Results for point defects in crystals that contain indium: change in volume per atom, distance to the site's neighbours and substitution energy

Below are 9 point defects in crystals that contain indium with their change in volume per atom, distance to the site's neighbours and substitution energy, each calculated with LDA using CP2K.

| crystal | crystal structure | defect | change in volume (%) | mean distance to neighbours (Å) | substitution energy (eV) |
|---|---|---|---|---|---|
| AlInP2 | R3m | Sn-doped, cell of 28 atoms | −0.1 | 2.499 | 1.1 |
| GaIn3Se2S2 | P3m1 | As-doped, cell of 32 atoms | −0.8 | 2.583 | 1.8 |
| InSbTe2S | R3m | P-doped, cell of 35 atoms | −1.4 | 2.598 | 0.8 |
| GaIn2SbAs2 | P3m1 | Sn-doped, cell of 24 atoms | 1.1 | 2.635 | 0.5 |
| GaIn3Te2Se2 | P3m1 | Pb-doped, cell of 32 atoms | 0.7 | 2.810 | 1.1 |
| Mg4InSb | R-3m | Ge-doped, cell of 24 atoms | −2.7 | 2.836 | 0.2 |
| InAs | rock salt | Ge-doped, cell of 32 atoms | 0.1 | 2.851 | 0.6 |
| In2PTe | R-3m | Cl-doped, cell of 28 atoms | 2.1 | 2.987 | −1.4 |
| In4Te3 | R-3m | Pb-doped, cell of 28 atoms | 1.0 | 3.145 | 0.0 |

- In general, crystals with a larger distance to the site's neighbours have a lower substitution energy, although the relation is only approximate.
- The trend does not hold for Pb-doped GaIn3Te2Se2 and P-doped InSbTe2S. With 2.810 Å against 2.598 Å, Pb-doped GaIn3Te2Se2 has the larger distance to the site's neighbours, and still its substitution energy, at 1.1 eV, is higher than that of P-doped InSbTe2S, at 0.8 eV.
- Of all the crystals listed, As-doped GaIn3Se2S2 has the highest substitution energy (1.8 eV) and Cl-doped In2PTe the lowest (−1.4 eV).

The defect energies are for neutral defects, with atoms exchanged with the pure elements.